Calculated in-plane Young's modulus and mean nearest-neighbour distance for single layers

For 10 single layers, the table gives in-plane Young's modulus and mean nearest-neighbour distance. Everything in it was computed with PBEsol in ABINIT.

| crystal | in-plane Young's modulus (N/m) | mean nearest-neighbour distance (Å) |
|---|---|---|
| BP | 136.08 | 1.8476 |
| BSb | 88.25 | 2.1366 |
| GaS | 82.92 | 2.3307 |
| GaSe | 73.63 | 2.4456 |
| MoSe2 | 115.07 | 2.5171 |
| GaTe | 59.35 | 2.5456 |
| SnS2 | 70.65 | 2.5711 |
| ZrSe2 | 65.90 | 2.6937 |
| SnSe2 | 61.38 | 2.7090 |
| ZrTe2 | 50.19 | 2.9012 |

Of all the crystals listed, BP has the highest in-plane Young's modulus and ZrTe2 the lowest in-plane Young's modulus: 136.08 N/m and 50.19 N/m, respectively. The mean nearest-neighbour distance and the in-plane Young's modulus tend to move in opposite directions here. Where the mean nearest-neighbour distance is larger, the in-plane Young's modulus is usually lower. It doesn't hold for MoSe2 and GaS. With 2.5171 Å against 2.3307 Å, MoSe2 has the larger mean nearest-neighbour distance of the two, yet its in-plane Young's modulus (115.07 N/m) is higher than that of GaS (82.92 N/m). MoSe2 and GaTe are practically tied on mean nearest-neighbour distance (2.5171 Å vs. 2.5456 Å), while the in-plane Young's modulus differs clearly (115.07 N/m vs. 59.35 N/m).